## Calculated density of states near the Fermi level, distance to the site's neighbours and change in volume per atom for silicon-doped crystals

The table lists density of states near the Fermi level, distance to the site's neighbours and change in volume per atom for 7 silicon-doped crystals, calculated with PBEsol in the unnamed plane-wave code.

<table>
<tr><th>crystal</th><th>crystal structure</th><th>defect</th><th>DOS within 0.4 eV of the Fermi level (states/eV per atom)</th><th>mean distance to neighbours (Å)</th><th>change in volume (%)</th></tr>
<tr><td>AlPt</td><td>P2_13</td><td>Si-doped, cell of 32 atoms</td><td>0.1</td><td>2.56</td><td>−0.2</td></tr>
<tr><td>Al10WMo</td><td>P312</td><td>Si-doped, cell of 48 atoms</td><td>0.2</td><td>2.76</td><td>−0.4</td></tr>
<tr><td>GaCo</td><td>CsCl type</td><td>Si-doped, cell of 32 atoms</td><td>0.6</td><td>2.39</td><td>−0.5</td></tr>
<tr><td>NbAl3</td><td>I4/mmm</td><td>Si-doped, cell of 36 atoms</td><td>0.2</td><td>2.80</td><td>−0.6</td></tr>
<tr><td>Al4CoNi3</td><td>Im-3m</td><td>Si-doped, cell of 32 atoms</td><td>0.5</td><td>2.41</td><td>−0.6</td></tr>
<tr><td>Nb</td><td>bcc</td><td>Si-doped, cell of 32 atoms</td><td>1.2</td><td>2.80</td><td>−1.0</td></tr>
<tr><td>InAgS2</td><td>P3m1</td><td>Si-doped, cell of 36 atoms</td><td>0.2</td><td>2.20</td><td>−1.3</td></tr>
</table>

No clear link between the distance to the site's neighbours and the change in volume per atom appears here.